Density of states near the Fermi level and formation energy computed for crystals of space group P4/mmm

For 13 crystals of space group P4/mmm, the density of states near the Fermi level and formation energy were calculated at the PBEsol level using Quantum ESPRESSO. The results are collected in the following table. The mean atomic mass column is derived from the formula of each crystal, not calculated.

```
crystal     mean atomic mass (u)  DOS within 0.2 eV of the Fermi level (states/eV per atom)  formation energy (eV/atom)
HfTi3N4                       47                                                       0.40                      -1.929
ZnCoPb2O4                     75                                                       0.50                      -0.888
Mn6AlCuC2                     44                                                       0.75                      -0.084
Zr2TiIn                       86                                                       0.93                      -0.177
NbSeF2                        52                                                       0.49                      -1.968
YScAs2                        71                                                       0.12                      -1.461
MnFeNi5Pd                     64                                                       0.72                      -0.073
WMoO6                         47                                                       0.08                      -2.046
VZn2Au                        95                                                       0.60                      -0.069
Al4CuRh5                      69                                                       0.31                      -0.881
Al4Cu3Pt                      62                                                       0.26                      -0.379
Hg3PbTe3Se                   159                                                       0.48                      -0.112
OsTcO6                        48                                                       0.30                      -1.284
```

Reading down the density of states near the Fermi level column, the highest value is that of Zr2TiIn, 0.93 states/eV per atom, and the lowest value is that of WMoO6, 0.08 states/eV per atom. The formation energy and the density of states near the Fermi level tend to rise together: where the formation energy is higher, the density of states near the Fermi level is usually higher too. Compare Al4Cu3Pt and NbSeF2: the formation energy is -0.379 eV/atom for Al4Cu3Pt and -1.968 eV/atom for NbSeF2, so Al4Cu3Pt has the higher formation energy. Its density of states near the Fermi level, however, is lower: 0.26 states/eV per atom against 0.49 states/eV per atom.